**Films that contain strontium, calculated surface energy and work function**

The table below gives the surface energy and work function of 14 films that contain strontium, which I calculated with PBE in VASP 6.6.1.

| crystal | crystal structure | film | surface energy (J/m²) | work function (eV) |
|---|---|---|---|---|
| BaSrMg2(010) | Cm | 4.1 Å | 0.5 | 2.6 |
| SrAl2Si2(10-11) | P-3m1 | 9.8 Å | 0.9 | 4.2 |
| Sr4Bi2O(100) | I4/mmm | 12.6 Å | 0.7 | 2.9 |
| Sr2Pb3(100) | P4/mbm | 12.6 Å | 0.5 | 3.1 |
| SrGa2H2(11-20) | P-3m1 | 8.9 Å | 0.9 | 3.7 |
| SrN2(001) | I4/mmm | 12.6 Å | 0.5 | 2.9 |
| SrSi(100) | Cmcm | 7.2 Å | 0.9 | 3.3 |
| Sr4As2O(100) | I4/mmm | 7.3 Å | 0.8 | 2.9 |
| Sr2FeO4(001) | I4/mmm | 18.7 Å | 0.5 | 2.5 |
| Sr3Ca(111) | Cu3Au type | 10.2 Å | 0.4 | 2.6 |
| SrAu2(11-20) | P6/mmm | 12.0 Å | 0.7 | 3.5 |
| SrAg2(110) | Imma | 4.1 Å | 0.7 | 3.0 |
| SrAuSi3(100) | I4mm | 8.9 Å | 0.7 | 3.7 |
| Sr2CrO4(001) | I4/mmm | 19.1 Å | 0.6 | 2.7 |

Where the work function is larger, the surface energy tends to be higher too. The tendency does not hold for Sr2Pb3(100) and Sr4Bi2O(100). Although Sr2Pb3(100) has the larger work function, 3.1 eV compared with 2.9 eV, its surface energy of 0.5 J/m² is lower than the 0.7 J/m² of Sr4Bi2O(100).

The work function ranges from 2.5 eV for Sr2FeO4(001) to 4.2 eV for SrAl2Si2(10-11). Taking only the 3 crystals that contain silicon, the mean work function is 3.7 eV, compared with 2.9 eV for all other entries.